The table below lists work function and mean nearest-neighbour distance for 9 films with (110) faces, all calculated with PBE in CP2K.

| crystal | crystal structure | film | work function (eV) | mean nearest-neighbour distance (Å) |
|---|---|---|---|---|
| In3B2P5(110) | – | 10 Å, B at the surface | 5.7 | 2.3893 |
| W5Si5Ge3C2(110) | – | 12 Å, C at the surface | 4.5 | 2.2931 |
| NbAs2(110) | I4/mmm | 12.0 Å | 4.4 | 2.6833 |
| ZnNi(110) | – | 8 Å, Zn at the surface | 4.4 | 2.4927 |
| NbC(110) | zinc blende | 3.4 Å | 4.3 | 2.0118 |
| TiNbSi4(110) | F222 | 6.2 Å | 4.2 | 2.4559 |
| Mo(110) | bcc | 6.7 Å | 4.2 | 2.6771 |
| LiPb(110) | CsCl type | 12.6 Å | 3.8 | 3.0950 |
| Ti2N(110) | I4_1/amd | 5.9 Å | 2.9 | 1.9872 |

Of all the crystals listed, In3B2P5(110) has the largest work function (5.7 eV) and Ti2N(110) the smallest (2.9 eV). We could not find any clear link between mean nearest-neighbour distance and work function in these results. Although NbC(110) and Ti2N(110) nearly match in mean nearest-neighbour distance, at 2.0118 Å and 1.9872 Å, they are well apart in work function, at 4.3 eV and 2.9 eV.